# Calculated values: density, band gap and volume per atom of crystals that contain chlorine

Calculation setup: SCAN, code VASP 6.6.1. The table gives density, band gap and volume per atom for 9 crystals that contain chlorine.

| crystal | structure | density (g/cm³) | band gap (eV) | volume per atom (Å³) |
|---|---|---|---|---|
| NaLiCl2 | P4/mmm | 2.2 | 6.52 | 19.15 |
| CsHgCl3 | cubic perovskite | 4.9 | 0.00 | 29.96 |
| LaClO | P4/nmm | 5.4 | 4.65 | 19.46 |
| Ca3AsCl3 | Pm-3m | 2.7 | 2.18 | 26.85 |
| Rb2TeCl6 | Fm-3m | 3.2 | 2.64 | 29.65 |
| KMgCl3 | cubic perovskite | 2.3 | 5.33 | 24.10 |
| CaCl2 | fluorite | 2.5 | 5.35 | 24.84 |
| SrCl2 | Pnnm | 2.6 | 5.94 | 33.16 |
| RbCl | rock salt | 2.8 | 5.55 | 35.58 |

The largest band gap in the table belongs to NaLiCl2 (6.52 eV), the smallest to CsHgCl3 (0.00 eV). Sorting by density roughly reverses the order by band gap, with a higher density usually meaning a smaller band gap.

Compare LaClO with Ca3AsCl3: density 5.4 g/cm³ against 2.7 g/cm³, so LaClO has the higher density. Its band gap, 4.65 eV, is still larger than the 2.18 eV of Ca3AsCl3. SrCl2 and KMgCl3 are another exception: SrCl2 has the higher density (2.6 g/cm³ against 2.3 g/cm³), yet its band gap is larger (5.94 eV against 5.33 eV).